Values of minimum direct gap and volume per atom for a set of crystals of four elements

Here are 12 crystals of four elements with their minimum direct gap and volume per atom, calculated with PBEsol using VASP 6.6.1. Only the mean atomic mass is not a result of the calculations, since it follows from the formula.

| crystal | minimum direct gap (eV) | mean atomic mass (u) | volume per atom (Å³) |
|---|---|---|---|
| TiSi2SnO8 (Immm) | 1.912 | 29.23 | 9.54 |
| Y2AlIn3N6 (Amm2) | 0.777 | 52.77 | 12.65 |
| Ca2TiPbO6 (Fm-3m) | 2.272 | 43.12 | 12.96 |
| MgGe2PbN4 (Cm) | 1.350 | 54.10 | 13.81 |
| Ca2TaBiO6 (C2/m) | 2.448 | 56.61 | 13.82 |
| Lu2HfSiO7 (Cm) | 4.477 | 60.77 | 13.96 |
| YScBi2O6 (R3) | 2.638 | 64.78 | 14.58 |
| Al2GaInS6 (P-3m1) | 1.010 | 43.09 | 19.62 |
| La2CuAuSe4 (Pma2) | 0.960 | 106.78 | 23.37 |
| Mg2ZnCdSe4 (Pm) | 1.331 | 67.79 | 25.67 |
| Cs2LiInBr6 (P4/mmm) | 0.611 | 86.70 | 32.84 |
| BaCaPI (Pmm2) | 0.992 | 83.82 | 44.19 |

The largest volume per atom belongs to BaCaPI (44.19 Å³), while TiSi2SnO8 has the smallest (9.54 Å³). On the whole, the mean atomic mass rises with the volume per atom in this table.

Compare Al2GaInS6 with MgGe2PbN4. The volume per atom of Al2GaInS6 is larger (19.62 Å³ against 13.81 Å³), and still its mean atomic mass of 43.09 u is lower than that of MgGe2PbN4, which is 54.10 u. BaCaPI and La2CuAuSe4 are another exception: BaCaPI has the larger volume per atom (44.19 Å³ against 23.37 Å³), yet its mean atomic mass is lower than that of La2CuAuSe4 (83.82 u against 106.78 u). On average, the volume per atom is 12.97 Å³ for the 5 crystals that contain oxygen and 24.59 Å³ for the others.